The following table covers 8 crystals of space group P6_3mc. The mean nearest-neighbour distance, density and maximum zone-centre phonon frequency without LO shift given there were calculated in MACE with MACE-MPA-0.

```
crystal  mean nearest-neighbour distance (Å)  density (g/cm³)  max. phonon at Γ, no LO shift (cm⁻¹)
MgS                                   2.4692            2.015                                 399.1
HfGeO4                                1.7783            3.414                                 915.5
Ge3Sn                                 2.5282            5.305                                 239.3
HgCdTe2                               2.8791            6.390                                 144.9
CuSeCN                                1.5223            3.531                                2206.0
Be2HgS3                               2.1667            4.855                                 595.2
SiC                                   1.8996            3.151                                 877.9
Mg2HgS3                               2.4894            3.895                                 362.1
```

Of the crystals in the table, CuSeCN has the highest maximum zone-centre phonon frequency without LO shift, at 2206.0 cm⁻¹, and HgCdTe2 has the lowest maximum zone-centre phonon frequency without LO shift, at 144.9 cm⁻¹. The mean nearest-neighbour distance and the maximum zone-centre phonon frequency without LO shift put the crystals in exactly opposite orders. The 3 crystals that contain mercury have a mean maximum zone-centre phonon frequency without LO shift of 367.4 cm⁻¹, the others one of 927.6 cm⁻¹.